# Single layers: electron affinity and minimum direct gap

This table holds 10 single layers. For each one it gives the electron affinity and minimum direct gap, as calculated with HSE06@PBE in GPAW 26.7.0. The atomic positions and cells had been relaxed with LDA before these runs.

```json
[
  {"crystal": "BN", "electron affinity (eV)": 0.979, "minimum direct gap (eV)": 6.173},
  {"crystal": "PbO", "electron affinity (eV)": 2.178, "minimum direct gap (eV)": 3.411},
  {"crystal": "GaN", "electron affinity (eV)": 2.484, "minimum direct gap (eV)": 3.930},
  {"crystal": "ZnCd3Cl8", "electron affinity (eV)": 3.072, "minimum direct gap (eV)": 5.637},
  {"crystal": "SnTe", "electron affinity (eV)": 3.113, "minimum direct gap (eV)": 0.763},
  {"crystal": "GeTe", "electron affinity (eV)": 3.147, "minimum direct gap (eV)": 0.996},
  {"crystal": "ZnO", "electron affinity (eV)": 3.287, "minimum direct gap (eV)": 4.713},
  {"crystal": "ZnCd3I8", "electron affinity (eV)": 3.443, "minimum direct gap (eV)": 3.228},
  {"crystal": "ZnCd3F8", "electron affinity (eV)": 4.196, "minimum direct gap (eV)": 6.236},
  {"crystal": "BiSbS3", "electron affinity (eV)": 4.915, "minimum direct gap (eV)": 1.391}
]
```

- Of all crystals here, BiSbS3 has the largest electron affinity. Its value is 4.915 eV. The smallest electron affinity belongs to BN, with 0.979 eV.
- Knowing the electron affinity of a crystal here does not tell us much about its minimum direct gap.
- ZnCd3Cl8 and SnTe are close in electron affinity, with 3.072 eV and 3.113 eV. In minimum direct gap they are far apart, at 5.637 eV and 0.763 eV.